**Data on electron affinity and minimum direct gap for films with (100) faces that contain oxygen**

For 16 films with (100) faces that contain oxygen, the table reports electron affinity and minimum direct gap. All entries come from PBE calculations run in CP2K 2026.2. Relaxation of the structures had been done with PBEsol ahead of these runs.

\begin{tabular}{lrrrr}
\hline
crystal & crystal structure & film & electron affinity (eV) & minimum direct gap (eV) \\
\hline
PbO2(100) & Pbcn & 10.1 Å & 7.593 & 0.24 \\
MgZn3Hg2O6(100) & C2 & 10.1 Å & 5.089 & 0.79 \\
GeSnO4(100) & Cmmm & 6.5 Å & 7.348 & 1.07 \\
LaCuSeO(100) & P4/nmm & 6.0 Å & 2.192 & 1.07 \\
RbAuO2(100) & Cmcm & 4.7 Å & 1.545 & 1.84 \\
TiO2(100) & P4\_2/mnm & 6.9 Å & 5.635 & 2.13 \\
NaGeNO(100) & Pca2\_1 & 11.2 Å & 3.250 & 2.31 \\
ScNbO4(100) & Pmn2\_1 & 8.5 Å & 3.210 & 2.56 \\
WO3(100) & P4/ncc & 5.3 Å & 5.909 & 2.61 \\
GeO2(100) & P4\_2/mnm & 4.4 Å & 6.186 & 2.67 \\
YNbO4(100) & P2\_1 & 10.2 Å & 4.175 & 2.76 \\
GaPO4(100) & I-4 & 7.4 Å & 5.322 & 3.23 \\
BaTa2O6(100) & Pbam & 12.2 Å & 3.156 & 3.47 \\
CaLi2GeO4(100) & I-42m & 12.8 Å & 3.404 & 3.59 \\
NbAlO4(100) & C2/m & 5.8 Å & 3.965 & 3.86 \\
SiO2(100) & rutile & 6.3 Å & 4.384 & 4.71 \\
\hline
\end{tabular}

At 4.71 eV, the minimum direct gap of SiO2(100) is the largest listed. PbO2(100) sits at the other end with 0.24 eV. Between electron affinity and minimum direct gap, the table shows no evident link.